CP2K calculations at the rev-vdW-DF2 level gave the minimum direct gap, formation energy and volume per atom of the 11 crystals of space group P3m1 listed here. The column for mean atomic mass is derived from the formula alone.

| crystal | minimum direct gap (eV) | formation energy (eV/atom) | mean atomic mass (u) | volume per atom (Å³) |
|---|---|---|---|---|
| Ag2PbBiI | 0.49 | -0.05 | 151.76 | 32.353 |
| Ag2PbSbI | 0.75 | -0.13 | 134.32 | 31.172 |
| Ag2PbAsI | 0.75 | -0.17 | 124.95 | 28.699 |
| HfPtSe3S | 1.01 | -0.97 | 107.09 | 23.131 |
| W4Se5S3 | 1.12 | -0.71 | 102.20 | 19.838 |
| Cd5PbSe3S3 | 0.79 | -0.61 | 91.86 | 29.451 |
| W2SeS3 | 1.36 | -0.89 | 90.47 | 18.772 |
| ZnHgS2 | 0.25 | -0.50 | 82.52 | 23.127 |
| ZrSn2Se3S3 | 0.71 | -0.74 | 73.53 | 24.579 |
| Al5InAs6 | 0.87 | -0.45 | 58.27 | 24.441 |
| Al4Se3S | 1.96 | -0.84 | 47.11 | 24.400 |

The volume per atom ranges from 18.772 Å³ for W2SeS3 to 32.353 Å³ for Ag2PbBiI. The volume per atom tends to be larger where the formation energy is higher. Compare ZnHgS2 and ZrSn2Se3S3: the formation energy is -0.50 eV/atom against -0.74 eV/atom, the volume per atom 23.127 Å³ against 24.579 Å³, so ZnHgS2 combines a higher formation energy with a volume per atom that is smaller. Likewise, W4Se5S3 has a higher formation energy than HfPtSe3S (-0.71 eV/atom against -0.97 eV/atom), while its volume per atom is smaller: 19.838 Å³ against 23.131 Å³. The volume per atom increases at every step of the series Ag2PbAsI 28.699 Å³, Ag2PbSbI 31.172 Å³, Ag2PbBiI 32.353 Å³, where one element moves down a group.